The table lists the net spin moment per atom and effective hole mass of 6 crystals of space group R-3 that contain oxygen, as calculated at the r2SCAN level with VASP. The mean atomic mass is not a result of the calculations but follows directly from the chemical formula.

```
crystal    net moment per atom (μB)  hole mass (mₑ)  mean atomic mass (u)
MnGeO3                        0.000           2.521                  35.1
LiLa2FeO6                     0.300           1.395                  43.7
ZrNiO3                        0.400           1.802                  39.6
La2ScFeO6                     0.500           1.108                  47.5
ScFeBi2O6                     0.500           1.593                  61.5
Mn3WO6                        1.500           2.402                  44.5
```

A larger net spin moment per atom is, in most cases, accompanied by a higher mean atomic mass. Not every pair fits. For Mn3WO6 the net spin moment per atom is 1.500 μB and the mean atomic mass is 44.5 u. For ScFeBi2O6 they are 0.500 μB and 61.5 u. The mean atomic mass of Mn3WO6 is lower, although its net spin moment per atom is larger.